A table of crystals that contain sodium with their Poisson's ratio and c-axis thermal expansion coefficient at 300 K

Calculations with PBEsol in Quantum ESPRESSO 7.5 supply the Poisson's ratio and c-axis thermal expansion coefficient at 300 K of 8 crystals that contain sodium, and these values make up the table below.

| crystal | structure | Poisson's ratio | c-axis thermal expansion coefficient at 300 K (×10⁻⁶/K) |
|---|---|---|---|
| NaCoO2 | R-3m | 0.25 | 16 |
| Na3P | P6_3/mmc | 0.25 | 19 |
| NaZnP | P4/nmm | 0.26 | 22 |
| NaAlSi | P4/nmm | 0.29 | 25 |
| NaYS2 | R-3m | 0.23 | 26 |
| NaInSe2 | R-3m | 0.25 | 27 |
| NaYSe2 | R-3m | 0.24 | 28 |
| NaHg2 | P6/mmm | 0.32 | 79 |

The Poisson's ratio ranges from 0.23 for NaYS2 to 0.32 for NaHg2. In this table, the Poisson's ratio and the c-axis thermal expansion coefficient at 300 K show no clear relation to each other.